# Formation energy and maximum zone-centre phonon frequency without LO shift across crystals that contain aluminium

What follows is a table of 19 crystals that contain aluminium. The formation energy and maximum zone-centre phonon frequency without LO shift in it were calculated at the PBE level with the unnamed code.

\begin{tabular}{lrr}
\hline
crystal & formation energy (eV/atom) & max. phonon at Γ, no LO shift (cm⁻¹) \\
\hline
KAlF4 (I-4m2) & -3.26 & 759 \\
Sc2TiAlO6 (P4/mmm) & -2.75 & 788 \\
MgHfAl2O6 (P4/mmm) & -2.61 & 842 \\
Al2MoO6 (P4\_2/mnm) & -2.46 & 829 \\
AlGa2InO6 (R3) & -1.99 & 649 \\
TiAlBi2O6 (P4/mmm) & -1.96 & 646 \\
Zn6Al3GaO12 (Cm) & -1.92 & 742 \\
Y2ScAlN4 (I4/mmm) & -1.34 & 610 \\
Al2CO (R3m) & -1.09 & 759 \\
YAl3N4 (Cmmm) & -1.08 & 724 \\
Al2CoPt (Heusler) & -0.76 & 316 \\
Al2InN3 (P3m1) & -0.75 & 763 \\
Al2CoNi (Heusler) & -0.60 & 339 \\
Y2Al8Co (P4/mmm) & -0.46 & 381 \\
Al2GaAs3 (Imm2) & -0.44 & 347 \\
AlGaPN (Pm) & -0.41 & 656 \\
AlInAsP (Pm) & -0.38 & 394 \\
AlInSbAs (Pm) & -0.22 & 320 \\
Al3Ag2 (P-3m1) & 0.03 & 278 \\
\hline
\end{tabular}

On the whole, maximum zone-centre phonon frequency without LO shift and formation energy move in opposite directions here. Where the maximum zone-centre phonon frequency without LO shift is higher, the formation energy is usually lower. For Al2InN3 and AlGa2InO6, the maximum zone-centre phonon frequency without LO shift is 763 cm⁻¹ and 649 cm⁻¹, and the formation energy is -0.75 eV/atom and -1.99 eV/atom. Here the crystal with the higher maximum zone-centre phonon frequency without LO shift has the higher formation energy, against the tendency.

Another exception: AlGaPN has a higher maximum zone-centre phonon frequency without LO shift than Al2CoPt (656 cm⁻¹ against 316 cm⁻¹), but its formation energy is higher, -0.41 eV/atom compared with -0.76 eV/atom. Of all the entries, Al3Ag2 has the lowest maximum zone-centre phonon frequency without LO shift (278 cm⁻¹), while MgHfAl2O6 has the highest (842 cm⁻¹).